Computed effective electron mass, effective hole mass, volume per atom and minimum direct gap of selected crystals that contain indium

Listed here are 11 crystals that contain indium with their effective electron mass, effective hole mass, volume per atom and minimum direct gap. The values were calculated with PBEsol, using VASP.

| crystal | electron mass (mₑ) | hole mass (mₑ) | volume per atom (Å³) | minimum direct gap (eV) |
|---|---|---|---|---|
| NbInO4 (P-4m2) | 0.68 | 1.55 | 11.2 | 2.3 |
| TaInO4 (Cmmm) | 0.63 | 1.91 | 12.4 | 2.4 |
| Sc2AlIn2N5 (C2/m) | 0.51 | 0.71 | 11.2 | 1.6 |
| Al4InN5 (Immm) | 0.38 | 1.57 | 9.2 | 3.2 |
| Al2In2AsP3 (Pm) | 0.32 | 0.21 | 23.5 | 1.0 |
| Al2InN3 (Cc) | 0.23 | 0.71 | 11.9 | 2.0 |
| Y2ScInN4 (P4mm) | 0.21 | 0.36 | 13.2 | 0.3 |
| Ga4InN5 (I-4m2) | 0.12 | 0.29 | 12.1 | 1.0 |
| Ga3InN4 (P-43m) | 0.11 | 0.28 | 12.3 | 1.0 |
| Ga2InP3 (C222_1) | 0.10 | 0.18 | 21.7 | 1.2 |
| GaIn3P4 (Amm2) | 0.06 | 0.14 | 24.0 | 0.5 |

In this table the largest volume per atom belongs to GaIn3P4 (24.0 Å³) and the smallest to Al4InN5 (9.2 Å³). On the whole, the effective hole mass is smaller where the volume per atom is larger.

One exception is TaInO4: its volume per atom of 12.4 Å³ is larger than the 11.2 Å³ of Sc2AlIn2N5, but its effective hole mass, 1.91 mₑ, is larger than that of Sc2AlIn2N5, 0.71 mₑ. Among the entries, 3 crystals contain phosphorus. Their mean volume per atom is 23.1 Å³, while that of the others is 11.7 Å³.